Computed band gap and effective electron mass of selected crystals that contain aluminium

For 17 crystals that contain aluminium, the band gap and effective electron mass were calculated with SIESTA at the PBE+D3(BJ) level. The results are given in the table.

| crystal | band gap (eV) | electron mass (mₑ) |
|---|---|---|
| GaAlP2 (P-4m2) | 1.576 | 0.469 |
| AlAgO2 (P6_3/mmc) | 1.478 | 0.465 |
| RbAlO2 (Pna2_1) | 3.870 | 0.383 |
| LuAl2GaO6 (C2/m) | 3.245 | 0.374 |
| AlSb (zinc blende) | 1.280 | 0.345 |
| Al2AsP (R3m) | 1.381 | 0.318 |
| AlInP2 (P-4m2) | 1.627 | 0.313 |
| Al2Se3 (P-3m1) | 0.400 | 0.264 |
| AlGaInSe2S (Cm) | 1.142 | 0.178 |
| AlGa7SbP7 (Cm) | 0.429 | 0.160 |
| AlGa3In4Se4S4 (Pm) | 0.839 | 0.141 |
| Al2Ga9InSe12 (P31m) | 1.056 | 0.123 |
| AlGaIn2TeSe3 (Cm) | 0.683 | 0.121 |
| AlGa9In2Se12 (P31m) | 0.895 | 0.113 |
| AlIn7P8 (P-42m) | 0.976 | 0.078 |
| Al2Ga2SbAs3 (Cm) | 0.764 | 0.061 |
| AlGa2As3 (R3) | 0.685 | 0.057 |

The extremes of the effective electron mass are given by GaAlP2 with 0.469 mₑ at the upper end and by AlGa2As3 with 0.057 mₑ at the lower end. The effective electron mass and the band gap are found to rise together in most cases. Al2Se3 goes against this: its effective electron mass is larger than that of AlIn7P8 (0.264 mₑ against 0.078 mₑ), yet its band gap is smaller (0.400 eV against 0.976 eV). The mean effective electron mass is 0.407 mₑ for the 3 crystals that contain oxygen and 0.196 mₑ for those that do not.